### Estimated Vickers hardness, Poisson's ratio and volume per atom across crystals that contain phosphorus

For 12 crystals that contain phosphorus we calculated the estimated Vickers hardness, Poisson's ratio and volume per atom with PET-OMat-S in UPET, and the table collects those values.

\begin{tabular}{lrrr}
\hline
crystal & estimated Vickers hardness (GPa) & Poisson's ratio & volume per atom (Å³) \\
\hline
GaB3P4 (P-43m) & 14.7 & 0.196 & 13.8 \\
AlB2Sb2P (I-4m2) & 6.1 & 0.296 & 19.1 \\
In2BP3 (I-4m2) & 5.8 & 0.292 & 20.7 \\
GaP (wurtzite) & 7.1 & 0.245 & 20.9 \\
Ga6AsP5 (C222) & 7.2 & 0.232 & 21.3 \\
Al6SbP5 (P3m1) & 6.1 & 0.269 & 22.2 \\
Al3GaIn2P6 (Cm) & 6.0 & 0.267 & 22.6 \\
Al4As3P (P3m1) & 6.2 & 0.249 & 22.8 \\
Al6Sb2AsP3 (C2) & 5.5 & 0.267 & 24.1 \\
AlIn5P6 (Pmm2) & 5.1 & 0.272 & 25.4 \\
Ga2In3As3P2 (R3m) & 4.5 & 0.271 & 26.1 \\
InP (zinc blende) & 4.6 & 0.275 & 26.5 \\
\hline
\end{tabular}

- A crystal with a higher Poisson's ratio here usually has a lower estimated Vickers hardness, though it isn't a strict rule.
- If you compare AlB2Sb2P with Ga2In3As3P2, it goes against the trend. AlB2Sb2P has the higher Poisson's ratio (0.296 against 0.271), and still its estimated Vickers hardness (6.1 GPa) is higher than that of Ga2In3As3P2 (4.5 GPa).
- For the Poisson's ratio, the 5 crystals that contain gallium give a mean of 0.242, and all the others a mean of 0.274.
- For Poisson's ratio, the two ends are AlB2Sb2P at 0.296 and GaB3P4 at 0.196.